The table below lists the minimum direct gaps of 13 crystals of space group P-3m1, calculated with HSEsol in VASP 6.6.1. Structural relaxation was carried out separately, with PBEsol, prior to these calculations. The mean atomic mass is not a result of the calculations. It follows directly from the formula.

| crystal | mean atomic mass (u) | minimum direct gap (eV) |
|---|---|---|
| Lu2InN3 | 84 | 3.19 |
| Lu2O3 | 80 | 5.50 |
| Mg3Sb2 | 63 | 1.77 |
| SrMg2As2 | 57 | 2.31 |
| Ga2InBiO6 | 56 | 2.98 |
| Ga2InN3 | 49 | 2.52 |
| GaIn2Cu3O6 | 49 | 2.75 |
| ScIn3O6 | 49 | 2.75 |
| CaMg2As2 | 48 | 2.36 |
| ScIn2Cu3O6 | 47 | 2.73 |
| Mg3As2 | 45 | 1.65 |
| YScAl2O6 | 28 | 5.89 |
| Mg3P2 | 27 | 2.55 |

Of the crystals listed, YScAl2O6 has the largest minimum direct gap, at 5.89 eV, while Mg3As2 has the smallest, at 1.65 eV. The mean atomic mass and the minimum direct gap vary largely independently of each other in these data. Going down the group in the series Mg3P2 2.55 eV, Mg3As2 1.65 eV, Mg3Sb2 1.77 eV, the minimum direct gap does not change in one direction. Averaged over the 6 crystals that contain oxygen, the minimum direct gap is 3.77 eV. For the rest of the table the mean is 2.34 eV.

Whether each of these crystals can be synthesised is not something these calculations reveal, and some of them exist only on paper.